The table below lists the density, formation energy, band gap and mean nearest-neighbour distance of 7 crystals that contain oxygen. All values were calculated with PBEsol in VASP 6.6.1.

| crystal | structure | density (g/cm³) | formation energy (eV/atom) | band gap (eV) | mean nearest-neighbour distance (Å) |
|---|---|---|---|---|---|
| NaNO3 | R3m | 2.33 | -1.03 | 2.548 | 1.506 |
| Sc2TiAlO6 | Fm-3m | 4.25 | -2.90 | 0.000 | 1.984 |
| Mg2ZnSnO4 | P4/mmm | 5.31 | -1.75 | 0.000 | 2.262 |
| La2LuAlO6 | Pm | 5.88 | -3.41 | 3.264 | 2.019 |
| Zr2NbGeO8 | P-4m2 | 6.10 | -2.73 | 0.000 | 2.000 |
| LaSb5O12 | R-3m | 6.15 | -1.82 | 3.169 | 2.027 |
| PtTeO | P3m1 | 11.68 | -0.30 | 0.000 | 2.404 |

Of all crystals in the table, PtTeO has the largest mean nearest-neighbour distance, at 2.404 Å, and NaNO3 the smallest, at 1.506 Å. As a rule, where the mean nearest-neighbour distance is larger, the density is higher too. Mg2ZnSnO4 and Zr2NbGeO8 go against this tendency: Mg2ZnSnO4 has the larger mean nearest-neighbour distance (2.262 Å against 2.000 Å), yet its density is lower, 5.31 g/cm³ against 6.10 g/cm³.